This table holds calculated ionisation energy, surface energy and electron affinity for 13 films that contain barium. The method was PBEsol, and the program was VASP 6.6.1.

| crystal | crystal structure | film | ionisation energy (eV) | surface energy (J/m²) | electron affinity (eV) |
|---|---|---|---|---|---|
| BaI2(001) | Pnma | 10.6 Å | 6.624 | 0.18 | 2.7 |
| BaSrZrTiO6(100) | I-4 | 11.4 Å | 6.052 | 1.11 | 3.2 |
| BaZrS3(100) | Pnma | 7.1 Å | 6.035 | 0.54 | 4.5 |
| BaPbO3(100) | I4/mcm | 12.0 Å | 6.016 | 0.81 | 5.8 |
| BaSeS3(100) | P2_1/m | 5.4 Å | 5.098 | 0.27 | 3.6 |
| BaPbH6(11-20) | R-3m | 10.9 Å | 4.596 | 0.25 | 4.5 |
| Ba2ZrS4(100) | I4/mmm | 7.4 Å | 4.343 | 0.54 | 3.4 |
| BaZnO2(10-10) | P3_121 | 17.0 Å | 4.214 | 0.90 | 2.2 |
| BaCdPF(100) | P4/nmm | 4.3 Å | 3.757 | 0.67 | 2.8 |
| BaAgBi(11-20) | P6_3/mmc | 4.9 Å | 3.669 | 0.64 | 2.9 |
| BaTiNi2Sb2(11-20) | R3m | 6.4 Å | 3.635 | 1.12 | 3.6 |
| BaCu2S2(100) | I4/mmm | 5.8 Å | 3.593 | 0.87 | 3.6 |
| BaSnO2(010) | P2_1/c | 5.5 Å | 3.514 | 0.24 | 1.0 |

Ionisation energy and surface energy show no clear relation in this table. BaSrZrTiO6(100) and BaZrS3(100) match in ionisation energy (6.052 eV against 6.035 eV) but not in surface energy (1.11 J/m² against 0.54 J/m²). The surface energy is highest for BaTiNi2Sb2(11-20) and lowest for BaI2(001).